**Change in volume per atom, distance to the site's neighbours and substitution energy for point defects in crystals that contain sulfur**

Below are 12 point defects in crystals that contain sulfur with their change in volume per atom, distance to the site's neighbours and substitution energy. All values come from PET-OMat-S+D3(BJ) calculations run in UPET 0.3.1.

| crystal | crystal structure | defect | change in volume (%) | mean distance to neighbours (Å) | substitution energy (eV) |
|---|---|---|---|---|---|
| GaInCu2S4 | I-4 | Mn-doped, cell of 32 atoms | 1.20 | 2.37 | 0.0 |
| WMoSe2S2 | P3m1 | P-doped, cell of 24 atoms | -0.39 | 2.43 | 1.5 |
| PtSnSe2S2 | P2/m | Al-doped, cell of 24 atoms | 0.24 | 2.53 | -0.8 |
| HfSeS | P3m1 | P-doped, +1.5% biaxial strain in the (0001) plane, cell of 27 atoms | -0.06 | 2.54 | 2.4 |
| MgCd2S3 | P6_3mc | Hg-doped, cell of 36 atoms | 0.16 | 2.56 | 1.0 |
| MoS2 | P6_3/mmc | As-doped, cell of 24 atoms | -0.20 | 2.56 | 1.7 |
| WS2 | P6_3/mmc | Te-doped, cell of 24 atoms | 3.46 | 2.57 | 5.9 |
| Ga2In2Se3S | P3m1 | Cd-doped, cell of 32 atoms | 0.88 | 2.62 | 0.8 |
| Cd2HgS3 | P3m1 | Se-doped, cell of 36 atoms | 0.73 | 2.64 | 0.3 |
| MgZnCdS3 | P3m1 | Se-doped, cell of 24 atoms | 1.25 | 2.68 | 0.4 |
| ZnS | P6_3mc | Pb-doped, cell of 32 atoms | 3.78 | 2.71 | 2.1 |
| SnSeS | P2/m | Te-doped, cell of 24 atoms | 1.31 | 2.89 | 0.5 |

The highest substitution energy in the table belongs to Te-doped WS2 (5.9 eV), the lowest to Al-doped PtSnSe2S2 (-0.8 eV). Knowing the substitution energy of a crystal in this table says little about its distance to the site's neighbours.